# Computed band gap and net spin moment per atom of selected crystals that contain oxygen

For 10 crystals that contain oxygen, the band gap and net spin moment per atom were calculated with SCAN using VASP, and the results are collected in the table below. Before these calculations, all structures were relaxed using HSE06. No calculation was needed for the mean atomic mass, which is obtained from the formula.

| crystal | band gap (eV) | net moment per atom (μB) | mean atomic mass (u) |
|---|---|---|---|
| Ba2TlRuO6 (Fm-3m) | 0.000 | 0.00 | 67.6 |
| Ba2RuBO6 (Fm-3m) | 0.000 | 0.00 | 48.3 |
| Ba2AlRuO6 (Fm-3m) | 0.000 | 0.00 | 49.9 |
| BaCaRuBO6 (F-43m) | 0.281 | 0.30 | 38.5 |
| BaCaAlRuO6 (F-43m) | 0.593 | 0.30 | 40.1 |
| La2TiInO6 (R-3) | 0.625 | 0.10 | 53.7 |
| BaCaGaRuO6 (F-43m) | 0.820 | 0.30 | 44.4 |
| La2InFeO6 (R-3) | 1.372 | 0.50 | 54.4 |
| V2CuO6 (P-1) | 1.736 | 0.11 | 29.0 |
| ZrNiO3 (R-3) | 2.827 | 0.40 | 39.6 |

- If the crystals are compared in pairs, the one with the larger band gap usually also has the larger net spin moment per atom.
- Compare La2TiInO6 with BaCaRuBO6: La2TiInO6 has the larger band gap (0.625 eV against 0.281 eV) but the smaller net spin moment per atom (0.10 μB against 0.30 μB).
- V2CuO6 and BaCaAlRuO6 also go against the trend. The band gap of V2CuO6 is larger than that of BaCaAlRuO6 (1.736 eV and 0.593 eV respectively), but the net spin moment per atom of V2CuO6, at 0.11 μB, is smaller than the 0.30 μB found for BaCaAlRuO6.